# Calculated minimum optical phonon frequency, shear modulus and mean nearest-neighbour distance of crystals that contain gallium

Below are 12 crystals that contain gallium with their minimum optical phonon frequency, shear modulus and mean nearest-neighbour distance. All values come from MACE-MPA-0 calculations run in MACE.

```
crystal     structure  min. optical phonon at Γ (cm⁻¹)  shear modulus (GPa)  mean nearest-neighbour distance (Å)
Ga3InSb4         P3m1                               21                 23.6                                2.702
NaGa6Pd        P4/mmm                               44                 15.9                                2.661
Ga2FeAg          Amm2                               47                 23.8                                2.603
LaGaInCo         Cmmm                               50                 32.1                                2.673
GaInSbP          Pmm2                               62                 23.8                                2.546
GaInFe2O6       P-3m1                               66                 49.7                                2.024
LiGaSe2         I-42d                               69                 17.6                                2.481
AlGa2Au3O6       C2/m                               76                 53.6                                2.006
AlGa2As3        I-4m2                               77                 34.0                                2.479
GaOs2P           P2_1                               84                 67.4                                2.298
GaIn2AsN2        Imm2                               86                 33.3                                2.128
Y2GaInO6           R3                              131                 54.7                                2.103
```

The minimum optical phonon frequency mostly runs against the mean nearest-neighbour distance. A crystal whose mean nearest-neighbour distance is larger usually has a lower minimum optical phonon frequency. Compare AlGa2As3 and GaInFe2O6: the mean nearest-neighbour distance of AlGa2As3 is larger (2.479 Å against 2.024 Å), while its minimum optical phonon frequency of 77 cm⁻¹ is higher than the 66 cm⁻¹ of GaInFe2O6.

Likewise, GaIn2AsN2 has a larger mean nearest-neighbour distance than AlGa2Au3O6 (2.128 Å against 2.006 Å) but a minimum optical phonon frequency that is higher (86 cm⁻¹ against 76 cm⁻¹). With a mean nearest-neighbour distance of 2.128 Å for GaIn2AsN2 and 2.103 Å for Y2GaInO6, the two are close in mean nearest-neighbour distance, yet their minimum optical phonon frequencies differ clearly: 86 cm⁻¹ against 131 cm⁻¹.